For 11 crystals of three elements, the table gives the band gap and volume per atom as calculated in VASP at the r2SCAN+SOC level. The mean atomic mass is not a calculated result. It follows directly from the formula.

```
crystal,band gap (eV),mean atomic mass (u),volume per atom (Å³)
Ca2OsH6 (Fm-3m),2.9,30.71,10.46
KSbF6 (Fm-3m),6.5,34.36,22.84
Sr2OsH6 (Fm-3m),2.5,41.28,12.30
GaInO3 (R32),2.3,46.51,11.21
BaTiO3 (P4mm),2.2,46.64,12.93
Al2CuRu (P4/mmm),0.0,54.64,13.14
GaInSe3 (R32),0.0,84.29,23.72
ZnPb3S4 (R-3m),0.2,101.90,23.58
In5Sb3As2 (I-4m2),0.0,108.92,32.49
Sn3PbSe4 (Pm-3m),0.0,109.90,27.56
GaInTe3 (R32),0.0,113.47,30.50
```

Compared pair by pair, the crystal whose band gap is larger usually has the lower mean atomic mass. ZnPb3S4 and Al2CuRu go against this tendency. ZnPb3S4 has the larger band gap (0.2 eV against 0.0 eV), yet its mean atomic mass is higher: 101.90 u against 54.64 u.